Calculated electron affinity, ionisation energy and band gap for sheets that contain tungsten

We used CP2K with PBE to calculate the electron affinity, ionisation energy and band gap of 10 sheets that contain tungsten, and the table summarizes what came out. We took structures that had already been relaxed with PBE+D3(BJ).

| crystal | form | electron affinity (eV) | ionisation energy (eV) | band gap (eV) |
|---|---|---|---|---|
| WSe2 | turned 180°, Se over Se | 3.5 | 4.989 | 1.5 |
| W2SeS3 | single layer | 3.6 | 5.474 | 1.9 |
| WS2 | turned 180°, S over W | 3.7 | 5.121 | 1.4 |
| W2Se3S | 2 layers | 3.8 | 5.124 | 1.3 |
| WMoSe4 | 5 layers | 4.0 | 4.897 | 0.9 |
| WMoS4 | 3 layers | 4.2 | 5.238 | 1.0 |
| WS3 | 3 layers | 4.8 | 5.839 | 1.1 |
| WO2 | 2 layers | 5.3 | 6.542 | 1.2 |
| WMoO4 | 5 layers | 5.5 | 6.331 | 0.8 |
| TaWS4 | single layer | 5.6 | 5.685 | 0.0 |

- The electron affinity tends to run against the band gap, being smaller for most crystals whose band gap is larger.
- WO2 and WMoSe4 go against this tendency: with a band gap of 1.2 eV, WO2 exceeds WMoSe4 (0.9 eV) in this respect, yet its electron affinity, 5.3 eV, is larger than that of WMoSe4, 4.0 eV.
- For the 4 crystals that contain selenium, the mean band gap comes to 1.4 eV, and for the rest it comes to 0.9 eV.
- W2SeS3 stands out with the largest band gap, 1.9 eV, whereas the smallest value, 0.0 eV, is found for TaWS4.